Computed formation energy and volume per atom of crystals of space group P-3

This table gives the formation energy and volume per atom of 9 crystals of space group P-3. The values come from r2SCAN calculations run in VASP 6.6.1.

| crystal | formation energy (eV/atom) | volume per atom (Å³) |
|---|---|---|
| La2Br3Cl3 | −2.611 | 29.3 |
| ZnSiCl6 | −1.133 | 23.0 |
| K2TeO3 | −1.680 | 20.1 |
| K3NaTe2O6 | −1.658 | 18.3 |
| Cs3Bi2AsF18 | −2.490 | 18.0 |
| Cs3BiAs2F18 | −2.577 | 17.4 |
| Na2TeO3 | −1.634 | 15.0 |
| Ba3Si6N2O12 | −2.970 | 13.8 |
| CaMg4PbS6O24 | −2.129 | 12.6 |

Among these crystals, the volume per atom is largest for La2Br3Cl3 (29.3 Å³). It is smallest for CaMg4PbS6O24 (12.6 Å³). These data show no clear dependence of the formation energy on the volume per atom. K3NaTe2O6 and Cs3Bi2AsF18 have nearly the same volume per atom, at 18.3 Å³ and 18.0 Å³. Their values of the formation energy differ clearly, at −1.658 eV/atom and −2.490 eV/atom.